# Calculated band gaps of crystals of three elements

We begin with a table of 6 crystals of three elements and their band gaps. The values come from calculations with MS1, carried out in VASP 6.6.1. These calculations start from structures that had been relaxed with r2SCAN+rVV10, not with the method used for the values themselves. The column with the mean atomic mass is not calculated. Its values follow from the formula of each crystal.

| crystal | band gap (eV) | mean atomic mass (u) |
|---|---|---|
| Mo4TeS7 (R3m) | 1.091 | 61.32 |
| Sn4TeS7 (R3m) | 0.331 | 68.91 |
| Ge2TeSe (Pmc2_1) | 0.641 | 87.96 |
| Ta4TeS7 (R3m) | 0.000 | 89.65 |
| W4TeS7 (R3m) | 1.248 | 90.62 |
| WMoTe4 (Cmm2) | 1.048 | 131.70 |

The band gap of W4TeS7, 1.248 eV, is the largest in the table, while that of Ta4TeS7, 0.000 eV, is the smallest. In this table the band gap and the mean atomic mass show no clear relation to each other.